**Results for crystals that contain oxygen: formation energy, effective electron mass, minimum direct gap and volume per atom**

Calculations were carried out with the unnamed code at the r2SCAN level for 8 crystals that contain oxygen. The formation energy, effective electron mass, minimum direct gap and volume per atom obtained are listed below.

```
crystal	structure	formation energy (eV/atom)	electron mass (mₑ)	minimum direct gap (eV)	volume per atom (Å³)
Na2TaNbO6	P4/mmm	-2.7907	0.43	2.5	12.3
ThGeO4	I4_1/a	-3.0174	0.67	4.9	12.8
KLiTa2O6	R3	-2.8757	0.77	3.5	12.4
BaSrZrPbO6	Pmm2	-2.7237	0.32	2.5	15.0
ScZnAlO4	Imma	-2.9933	0.39	4.0	10.6
La2YAl3O9	P4/mmm	-3.5838	0.54	4.1	10.6
HfSn3O8	C222	-2.2683	0.34	3.2	13.7
Ba4CaZr5O15	Cmmm	-3.5581	0.52	3.9	14.7
```

Where the minimum direct gap is larger, the formation energy is mostly lower. Not every pair fits. For HfSn3O8 the minimum direct gap is 3.2 eV and the formation energy is -2.2683 eV/atom. For Na2TaNbO6 they are 2.5 eV and -2.7907 eV/atom. The formation energy of HfSn3O8 is higher, although its minimum direct gap is larger.